# Computed density of states near the Fermi level, density and mean nearest-neighbour distance of crystals that contain antimony

Here 9 crystals that contain antimony appear with their density of states near the Fermi level, density and mean nearest-neighbour distance, each computed with vdW-DF-C09 using SIESTA.

```json
[
  {"crystal": "NiSb2Te4 (R-3m)", "DOS within 0.2 eV of the Fermi level (states/eV per atom)": 0.69, "density (g/cm³)": 7.021, "mean nearest-neighbour distance (Å)": 2.87},
  {"crystal": "AgSbCl4 (P-1)", "DOS within 0.2 eV of the Fermi level (states/eV per atom)": 0.66, "density (g/cm³)": 4.323, "mean nearest-neighbour distance (Å)": 2.58},
  {"crystal": "Ni3Sn3Sb (Cm)", "DOS within 0.2 eV of the Fermi level (states/eV per atom)": 0.44, "density (g/cm³)": 8.644, "mean nearest-neighbour distance (Å)": 2.58},
  {"crystal": "NiSb2 (Pnnm)", "DOS within 0.2 eV of the Fermi level (states/eV per atom)": 0.42, "density (g/cm³)": 7.953, "mean nearest-neighbour distance (Å)": 2.53},
  {"crystal": "In2Cu3Sb (Amm2)", "DOS within 0.2 eV of the Fermi level (states/eV per atom)": 0.34, "density (g/cm³)": 8.184, "mean nearest-neighbour distance (Å)": 2.65},
  {"crystal": "CoSb2 (Pnnm)", "DOS within 0.2 eV of the Fermi level (states/eV per atom)": 0.32, "density (g/cm³)": 8.371, "mean nearest-neighbour distance (Å)": 2.53},
  {"crystal": "GaIn3SbN3 (Pm)", "DOS within 0.2 eV of the Fermi level (states/eV per atom)": 0.21, "density (g/cm³)": 6.242, "mean nearest-neighbour distance (Å)": 2.17},
  {"crystal": "GaB3SbN3 (Pmm2)", "DOS within 0.2 eV of the Fermi level (states/eV per atom)": 0.15, "density (g/cm³)": 3.127, "mean nearest-neighbour distance (Å)": 1.58},
  {"crystal": "GaBSbN (R3m)", "DOS within 0.2 eV of the Fermi level (states/eV per atom)": 0.12, "density (g/cm³)": 5.842, "mean nearest-neighbour distance (Å)": 1.86}
]
```

The density of states near the Fermi level peaks at 0.69 states/eV per atom for NiSb2Te4 and bottoms out at 0.12 states/eV per atom for GaBSbN. The table shows a tendency for the density of states near the Fermi level to increase with the mean nearest-neighbour distance. In2Cu3Sb breaks the pattern relative to AgSbCl4. Its mean nearest-neighbour distance is larger (2.65 Å against 2.58 Å), and still its density of states near the Fermi level is lower (0.34 states/eV per atom against 0.66 states/eV per atom). AgSbCl4 and NiSb2 have nearly the same mean nearest-neighbour distance (2.58 Å and 2.53 Å) but clearly different densities of states near the Fermi level (0.66 states/eV per atom and 0.42 states/eV per atom).